Calculated values of Debye temperature and Drude plasma energy are given below for 6 crystals of the CsCl type. All calculations used LDA and were run in SIESTA 5.4.2.

| crystal | elastic Debye temperature (K) | Drude plasma energy (eV) |
|---|---|---|
| AlCo | 656.36 | 4.2 |
| AlNi | 550.57 | 7.4 |
| AlRu | 538.60 | 8.0 |
| NbMo | 405.68 | 8.8 |
| MgAg | 317.46 | 8.7 |
| MgAu | 256.01 | 9.0 |

Of the crystals listed, AlCo has the highest Debye temperature (656.36 K) and MgAu the lowest (256.01 K). The data suggest that the Debye temperature is generally lower for crystals with a higher Drude plasma energy. Compare NbMo with MgAg: Drude plasma energy 8.8 eV against 8.7 eV, Debye temperature 405.68 K against 317.46 K. Here the higher Drude plasma energy comes with a higher Debye temperature, contrary to the tendency.